This table holds the change in volume per atom, substitution energy and density of states near the Fermi level of 9 point defects in crystals that contain nitrogen, calculated with PBEsol in the unnamed plane-wave code.

| crystal | crystal structure | defect | change in volume (%) | substitution energy (eV) | DOS within 0.4 eV of the Fermi level (states/eV per atom) |
|---|---|---|---|---|---|
| W2MoN3 | P-6m2 | C-doped, +2% biaxial strain in the (0001) plane, cell of 24 atoms | -0.097 | -0.39 | 0.51 |
| MoN | P6_3mc | Re-doped, cell of 32 atoms | -0.096 | 1.43 | 0.39 |
| ZrNbN2 | P-6m2 | C-doped, cell of 36 atoms | 0.336 | 1.65 | 0.38 |
| WMoN2 | P-3m1 | Nb-doped, cell of 36 atoms | 0.350 | -1.64 | 0.44 |
| NbN | WC type | Pt-doped, cell of 36 atoms | 0.469 | 4.66 | 0.16 |
| Ti2CN | R-3m | B-doped, cell of 28 atoms | 1.198 | 2.90 | 0.28 |
| ZrHf2Ti2N5 | C2/m | Sn-doped, cell of 30 atoms | 2.289 | 6.07 | 0.34 |
| WMo7N8 | Pmm2 | Sn-doped, cell of 32 atoms | 2.384 | 3.83 | 0.40 |
| Zr3HfN4 | C2/m | Se-doped, cell of 32 atoms | 4.049 | 4.35 | 0.33 |

On the whole, the change in volume per atom is larger where the substitution energy is higher. Re-doped MoN and Nb-doped WMoN2 go against this. Re-doped MoN has the higher substitution energy of the two, 1.43 eV compared with -1.64 eV, but its change in volume per atom, -0.096 %, is smaller than the 0.350 % of Nb-doped WMoN2. Among the entries, 3 crystals contain zirconium. Their mean change in volume per atom is 2.225 %, while the others average 0.701 %. Of all entries, Se-doped Zr3HfN4 comes out with the largest change in volume per atom (4.049 %). The smallest change in volume per atom is that of C-doped W2MoN3, at -0.097 %.

Neutral defects only. The pure elements are the reservoir for the atoms exchanged.